Listed below are change in volume per atom and substitution energy for 6 point defects in crystals that contain gallium. None of the values is measured, since all come from PET-OMat-S calculations in UPET.

| crystal | crystal structure | defect | change in volume (%) | substitution energy (eV) |
|---|---|---|---|---|
| SrAlGaTe4 | I222 | La-doped, cell of 28 atoms | -2.098 | 0.102 |
| Zn2GaCuS4 | I-42m | Al-doped, cell of 32 atoms | -0.238 | -0.969 |
| GaInSbAs | P3m1 | Sn-doped, cell of 36 atoms | -0.026 | 0.551 |
| GaInAsP | Pmm2 | Pb-doped, −1% biaxial strain in the (001) plane, cell of 32 atoms | 0.699 | 1.209 |
| GaAlAs2 | I-4m2 | Te-doped, cell of 32 atoms | 1.919 | 0.441 |
| GaN | wurtzite | Pb-doped, cell of 36 atoms | 2.733 | 3.763 |

Crystals with a larger change in volume per atom tend to have a higher substitution energy. The trend does not hold for Al-doped Zn2GaCuS4 relative to La-doped SrAlGaTe4. The change in volume per atom is larger for Al-doped Zn2GaCuS4 (-0.238 %) than for La-doped SrAlGaTe4 (-2.098 %). The substitution energy of Al-doped Zn2GaCuS4 (-0.969 eV) is nonetheless lower than that of La-doped SrAlGaTe4 (0.102 eV).

Each defect is taken as neutral. Its energy is defined for atoms exchanged with the pure elements.